**Results for point defects in crystals that contain silver: substitution energy and change in volume per atom**

The table below lists the substitution energy and change in volume per atom of 15 point defects in crystals that contain silver. All values were calculated with SevenNet-l3i5 in SevenNet 0.13.0.

```
crystal      crystal structure                      defect  substitution energy (eV)  change in volume (%)
Ta2AgSb3                 P-4m2  Pt-doped, cell of 24 atoms                    −1.302                −0.175
NiAg                      R-3m  Zn-doped, cell of 32 atoms                    −0.992                −1.021
Ag4Br3Cl                 Pm-3m  Pb-doped, cell of 32 atoms                    −0.801                 2.340
GaInCuAgSe4                I-4  Zn-doped, cell of 32 atoms                    −0.655                 1.010
AlAgTe2                  I-42d   S-doped, cell of 32 atoms                    −0.557                −2.261
Ag2O                     Pn-3m   F-doped, cell of 24 atoms                    −0.359                 2.242
AgAuSb                  P4/nmm  Ni-doped, cell of 24 atoms                    −0.097                −2.710
Ga2Ag2TeS3                  C2  Br-doped, cell of 32 atoms                     0.170                 2.125
SrAgAs                P6_3/mmc  Cd-doped, cell of 24 atoms                     0.199                 1.370
AgSbO3                   Fd-3m  Ge-doped, cell of 40 atoms                     0.447                −2.110
Ag2Se               P2_12_12_1  Bi-doped, cell of 24 atoms                     0.645                 5.014
InAgO2                    R-3m  Cl-doped, cell of 28 atoms                     1.548                 3.358
SrAg2                     Imma  Hf-doped, cell of 24 atoms                     2.560                −3.776
AlAgO2                P6_3/mmc  Cl-doped, cell of 32 atoms                     2.956                 4.019
Ba2AgIO6                 Fm-3m  Cl-doped, cell of 40 atoms                     5.868                −2.813
```

There is no clear connection between the substitution energy and the change in volume per atom of these crystals. Of the crystals in the table, Cl-doped Ba2AgIO6 has the highest substitution energy, at 5.868 eV, and Pt-doped Ta2AgSb3 has the lowest, at −1.302 eV. The mean substitution energy is 2.092 eV for the 5 crystals that contain oxygen, and −0.083 eV for all the others. The energies listed assume neutral defects and atoms exchanged with the pure elements.